The following table reports the maximum zone-centre phonon frequency without LO shift, Fermi velocity, minimum optical phonon frequency and volume per atom of 10 crystals of two elements. All values were computed at the LDA level with GPAW.

\begin{tabular}{lrrrr}
\hline
crystal & max. phonon at Γ, no LO shift (cm⁻¹) & mean Fermi velocity (×10⁵ m/s) & min. optical phonon at Γ (cm⁻¹) & volume per atom (Å³) \\
\hline
MgIn3 (Cu3Au type) & 170 & 13.1 & 63.25 & 22.676 \\
AlAg3 (Fm-3m) & 205 & 13.7 & 120.90 & 15.737 \\
RhSn (NiAs type) & 214 & 7.8 & 148.16 & 18.339 \\
CoBi (NiAs type) & 239 & 4.5 & 112.22 & 17.443 \\
VPd (P4/mmm) & 245 & 3.9 & 173.29 & 13.279 \\
Li3Ag (Fm-3m) & 376 & 7.3 & 182.44 & 15.326 \\
AlP (NiAs type) & 434 & 5.9 & 189.32 & 15.622 \\
Al2Ir (I4/mmm) & 453 & 5.5 & 207.24 & 13.862 \\
Al2Co (I4/mmm) & 476 & 3.5 & 237.13 & 12.244 \\
MgB2 (P6/mmm) & 711 & 8.5 & 350.63 & 9.188 \\
\hline
\end{tabular}

The maximum zone-centre phonon frequency without LO shift tends to be lower where the volume per atom is larger, although the trend is not strict. An exception is AlP: its volume per atom (15.622 Å³) is larger than that of VPd (13.279 Å³), yet its maximum zone-centre phonon frequency without LO shift (434 cm⁻¹) is higher than that of VPd (245 cm⁻¹).

A slight underestimate of the volume is usual for LDA, and the densities are correspondingly slightly overestimated.